The volume per atom, band gap and density given below for 8 crystals that contain chromium come from calculations with PBEsol+U in SIESTA.

| crystal | volume per atom (Å³) | band gap (eV) | density (g/cm³) |
|---|---|---|---|
| Cs2KCrF6 (Fm-3m) | 17.795 | 3.64 | 4.394 |
| CsRbKCrF6 (F-43m) | 17.431 | 3.66 | 4.034 |
| CrPbO4 (Pnma) | 15.041 | 2.22 | 5.947 |
| CrAgMoBiO8 (I-4) | 12.908 | 1.36 | 6.355 |
| Cr2AgBiO8 (I-4) | 12.405 | 1.43 | 6.122 |
| MgCrO4 (Cmcm) | 12.207 | 2.52 | 3.181 |
| CrNiO4 (Pnma) | 11.553 | 2.04 | 4.185 |
| CrF3 (R-3c) | 11.428 | 2.70 | 3.959 |

The band gap and the density broadly move in opposite directions: a larger band gap usually comes with a lower density. Cs2KCrF6 and MgCrO4 go against this tendency: with a band gap of 3.64 eV, Cs2KCrF6 exceeds MgCrO4 (2.52 eV) in this respect, yet its density, 4.394 g/cm³, is higher than that of MgCrO4, 3.181 g/cm³. The band gap is largest for CsRbKCrF6 (3.66 eV) and smallest for CrAgMoBiO8 (1.36 eV). Averaged over the 5 crystals that contain oxygen, the band gap is 1.91 eV, whereas the remaining crystals average 3.33 eV.